For 9 crystals of three elements, the volume per atom and minimum direct gap were calculated in VASP at the r2SCAN+rVV10 level and are listed in the table. Only the mean atomic mass is not a calculated value. It is derived from the formula.

| crystal | mean atomic mass (u) | volume per atom (Å³) | minimum direct gap (eV) |
|---|---|---|---|
| K2BrCl (R-3m) | 48.4 | 32.585 | 5.19 |
| BaHCl (P4/nmm) | 57.9 | 22.846 | 3.66 |
| LiZnSb (P6_3mc) | 64.7 | 20.002 | 0.78 |
| ZrHfS4 (P3m1) | 66.3 | 22.812 | 1.88 |
| LiInS2 (R-3m) | 46.5 | 18.521 | 2.31 |
| Mo4Te7Se (P3m1) | 113.0 | 25.089 | 0.62 |
| Bi2Te2S (R3m) | 141.0 | 31.686 | 1.06 |
| Na2Mg3Te4 (P-43m) | 69.9 | 33.327 | 2.71 |
| GaInSe2 (Cm) | 85.6 | 25.376 | 1.70 |

The mean atomic mass and the minimum direct gap tend to move in opposite directions: where the mean atomic mass is higher, the minimum direct gap is usually smaller. The tendency does not hold for BaHCl and LiInS2. With a mean atomic mass of 57.9 u against 46.5 u, BaHCl still has a minimum direct gap of 3.66 eV, which is larger than the 2.31 eV of LiInS2.

A further case is Na2Mg3Te4 against LiZnSb: mean atomic mass of 69.9 u for Na2Mg3Te4 and 64.7 u for LiZnSb, so Na2Mg3Te4 has the higher mean atomic mass, whereas the minimum direct gap of Na2Mg3Te4 is larger (2.71 eV against 0.78 eV). K2BrCl has the largest minimum direct gap, at 5.19 eV. Mo4Te7Se has the smallest, at 0.62 eV.